## Worked example: outward shift of the neighbours and density of states near the Fermi level of strontium vacancies

In the table that follows, each of 6 strontium vacancies is listed with its outward shift of the neighbours and density of states near the Fermi level, as calculated in Quantum ESPRESSO with PBEsol.

| crystal | crystal structure | defect | mean outward shift of neighbours (Å) | DOS within 0.4 eV of the Fermi level (states/eV per atom) |
|---|---|---|---|---|
| Sr2TiNbO6 | Fm-3m | Sr vacancy, cell of 29 atoms | 0.057 | 0.129 |
| SrSi2 | R-3m | Sr vacancy, cell of 35 atoms | 0.008 | 0.221 |
| BaSr4 | R-3m | Sr vacancy (next to 12 Sr), cell of 34 atoms | -0.018 | 1.421 |
| SrAl2 | cubic Laves | Sr vacancy, cell of 23 atoms | -0.026 | 0.545 |
| SrPd2 | cubic Laves | Sr vacancy, cell of 23 atoms | -0.063 | 0.435 |
| Ba3Sr | Fm-3m | Sr vacancy, cell of 31 atoms | -0.147 | 1.532 |

Of all the crystals in the table, the Sr vacancy in Ba3Sr has the highest density of states near the Fermi level, 1.532 states/eV per atom, and the Sr vacancy in Sr2TiNbO6 the lowest, 0.129 states/eV per atom. There is a general tendency for the outward shift of the neighbours to be smaller in crystals whose density of states near the Fermi level is higher, even if not every pair follows it. One exception is the Sr vacancy in BaSr4 compared with the Sr vacancy in SrPd2. Its density of states near the Fermi level of 1.421 states/eV per atom exceeds the 0.435 states/eV per atom of the Sr vacancy in SrPd2, while its outward shift of the neighbours of -0.018 Å is larger than the -0.063 Å of the Sr vacancy in SrPd2.